Maximum atomic spin moments of crystals that contain oxygen

For 8 crystals that contain oxygen, maximum atomic spin moments were computed at the r2SCAN level with VASP 6.6.1, as listed below. The calculations used structures previously relaxed with PBE+U. Mean atomic mass comes from the formula, not from the calculations.

| crystal | max. spin moment of an atom (μB) | mean atomic mass (u) |
|---|---|---|
| Ba2MnRuO6 (C2/m) | 4.14 | 52.7 |
| Tl4Fe3CoO8 (P2) | 4.05 | 73.2 |
| Cr2Te2O7 (Imma) | 3.84 | 42.8 |
| Hf2FeO5 (Cmcm) | 3.65 | 61.6 |
| K2Cr2Ge2O7 (P1) | 3.64 | 33.8 |
| ZnCrCu2O4 (C222_1) | 2.00 | 38.6 |
| V2Cd3O7 (Cmc2_1) | 1.05 | 45.9 |
| RbNa2V3O9 (P-1) | 0.00 | 28.6 |

Of all entries, Ba2MnRuO6 reaches the largest maximum atomic spin moment (4.14 μB), while RbNa2V3O9 has the smallest (0.00 μB). Crystals with a higher mean atomic mass mostly have a larger maximum atomic spin moment as well. V2Cd3O7 and K2Cr2Ge2O7 go against this: V2Cd3O7 has the higher mean atomic mass (45.9 u against 33.8 u), yet its maximum atomic spin moment is smaller, 1.05 μB against 3.64 μB.